For 7 films that contain carbon, the surface energy, work function and density of states near the Fermi level were calculated with LDA using VASP 6.6.1. The results are collected in the following table.

```
crystal         crystal structure    film  surface energy (J/m²)  work function (eV)  DOS within 0.2 eV of the Fermi level (states/eV per atom)
Si3Ge2C(11-20)               P3m1   5.4 Å                  0.930               5.039                                                       0.41
Si2Ge2SnC(100)               Imm2   5.6 Å                  1.294               5.006                                                       0.31
NbSiC2(10-10)              P6_3mc  13.8 Å                  1.694               4.946                                                       0.28
Ta2NbCN2(010)                Amm2  18.2 Å                  3.817               4.688                                                       0.39
TaC(110)              zinc blende  10.1 Å                  2.618               4.310                                                       0.44
ZrHf2C3(001)                 Immm   9.8 Å                  4.086               3.780                                                       0.36
RbC8(10-10)                P6/mmm   8.5 Å                  3.101               3.322                                                       0.55
```

As a rule, the crystals whose surface energy is higher are those whose work function is smaller. The tendency is not without exceptions. The tendency does not hold for Ta2NbCN2(010) and TaC(110): with 3.817 J/m² the surface energy of Ta2NbCN2(010) is higher than the 2.618 J/m² of TaC(110), while the work function of Ta2NbCN2(010), 4.688 eV, is larger than that of TaC(110), 4.310 eV. Of the crystals in the table, Si3Ge2C(11-20) has the largest work function at 5.039 eV, and RbC8(10-10) the smallest at 3.322 eV.